## Results for crystals that contain tantalum: formation energy, mean nearest-neighbour distance and density

The values of formation energy, mean nearest-neighbour distance and density shown here for 8 crystals that contain tantalum were obtained from calculations with MACE-MPA-0+D3(BJ), run in MACE. The mean atomic mass is not a result of the calculations, but follows directly from the chemical formula.

| crystal | formation energy (eV/atom) | mean nearest-neighbour distance (Å) | density (g/cm³) | mean atomic mass (u) |
|---|---|---|---|---|
| YTaO4 (C2/m) | -3.3825 | 1.983 | 5.98 | 56 |
| Sr2Ta2O7 (Fd-3m) | -3.2247 | 2.091 | 7.04 | 59 |
| Ta2O5 (Cmmm) | -3.0197 | 1.946 | 7.46 | 63 |
| NaTaO3 (Cmcm) | -2.8623 | 2.083 | 7.01 | 50 |
| K2TaNbO6 (Fm-3m) | -2.7726 | 2.172 | 5.72 | 45 |
| ScTa2AgO7 (P4/mmm) | -2.4544 | 2.077 | 6.76 | 57 |
| TaBiO4 (Cmmm) | -2.3198 | 2.051 | 8.76 | 76 |
| Na3TaSb2O9 (P-3m1) | -2.1264 | 2.130 | 5.74 | 42 |

- As a rule, though not without exceptions, the mean atomic mass is higher for crystals whose density is higher.
- The comparison of NaTaO3 with YTaO4 runs against the tendency: the density of NaTaO3 is higher (7.01 g/cm³ against 5.98 g/cm³), whereas its mean atomic mass is lower (50 u against 56 u).
- YTaO4 is less dense than NaTaO3 even though its atoms are heavier on average. The reason is that the volume per atom of YTaO4 is 15.46 Å³, compared with 11.93 Å³ for NaTaO3, and in the ratio that defines density this larger volume wins out.
- The density ranges from 5.72 g/cm³ for K2TaNbO6 to 8.76 g/cm³ for TaBiO4.